**Computed band gap and volume per atom in crystals of space group P3_121**

For 6 crystals of space group P3_121, the band gap and volume per atom were calculated with r2SCAN+D3(BJ) in GPAW 26.7.0, and the results are collected in the table.

```
crystal  band gap (eV)  volume per atom (Å³)
HgS                0.0                 21.05
Te                 0.3                 33.81
CdTe               0.7                 30.61
HgO                1.4                 16.11
S                  2.1                 24.62
GeS2               2.2                 22.60
```

Among these crystals, the volume per atom is largest for Te and smallest for HgO, at 33.81 Å³ and 16.11 Å³ respectively. In this table, the band gap and the volume per atom show no clear relation to each other.